The table below lists the change in volume per atom and distance to the site's neighbours of 16 cadmium-doped crystals, which I calculated with PBEsol in the unnamed code.

```
crystal	crystal structure	defect	change in volume (%)	mean distance to neighbours (Å)
LiAuF6	R-3	Cd-doped, cell of 32 atoms	0.21	2.061
WO3	P4/ncc	Cd-doped, cell of 32 atoms	4.28	2.133
AlAgO2	R-3m	Cd-doped, cell of 28 atoms	4.22	2.210
Sc2GaInO6	R3	Cd-doped, cell of 40 atoms	2.35	2.224
TaC	rock salt	Cd-doped, cell of 54 atoms	0.69	2.313
ZnGeP2	I-42d	Cd-doped, cell of 40 atoms	1.20	2.492
Ga5In2P7	Imm2	Cd-doped, cell of 28 atoms	-0.45	2.509
Pd2Si	Pnma	Cd-doped, cell of 24 atoms	2.05	2.589
InCuSe2	I-42d	Cd-doped, cell of 32 atoms	-0.34	2.623
Ba2SrPt3Sb3	R32	Cd-doped, cell of 36 atoms	-0.36	2.705
Al6Sb3AsP2	Pmm2	Cd-doped, cell of 48 atoms	0.45	2.732
ZnAgPt2	P4/mmm	Cd-doped, cell of 32 atoms	0.32	2.785
Mo	bcc	Cd-doped, cell of 32 atoms	0.61	2.791
Al3Pt2	P-3m1	Cd-doped, −0.8% biaxial strain in the (0001) plane, cell of 45 atoms	0.65	2.848
NbAl3	I4/mmm	Cd-doped, cell of 36 atoms	0.90	2.848
InAuPd2Sn	P3m1	Cd-doped, cell of 30 atoms	1.65	2.883
```

- No crystal in the table exceeds Cd-doped InAuPd2Sn in distance to the site's neighbours (2.883 Å), and none falls below Cd-doped LiAuF6 (2.061 Å).
- There is no consistent pattern linking change in volume per atom to distance to the site's neighbours among these entries.
- I split the table into the 3 crystals that contain oxygen and the remainder. The mean distance to the site's neighbours is 2.189 Å in the first group and 2.629 Å in the second.